## Table of volume per atom and Young's modulus for crystals of space group Pm that contain sulfur

For 11 crystals of space group Pm that contain sulfur, volume per atom and Young's modulus were calculated with PET-OMat-S+D3(BJ) in UPET 0.3.1 and are given in the table.

```
crystal,volume per atom (Å³),Young's modulus (GPa)
ZrSnSe2S2,23.88,49.5
Bi4Sb4Te5SeS6,28.24,35.4
W3MoTeSe4S3,19.56,92.4
Bi2SeS2,26.52,43.4
Sb4Te4SeS,29.44,47.4
WMoTeS3,19.41,87.0
Mg3HgSeS3,23.93,43.6
Mg4Te2SeS,28.16,33.3
Mg4TeSe2S,26.43,39.9
Sr2AlIn3S8,24.80,53.0
Cd4Te2SeS,30.68,33.0
```

At the top of the range in Young's modulus stood W3MoTeSe4S3 with 92.4 GPa, and at the bottom Cd4Te2SeS with 33.0 GPa. On the whole, a larger volume per atom went with a lower Young's modulus in this table. Against this tendency, Sb4Te4SeS had a larger volume per atom than Mg4TeSe2S (29.44 Å³ and 26.43 Å³) but a higher Young's modulus (47.4 GPa and 39.9 GPa).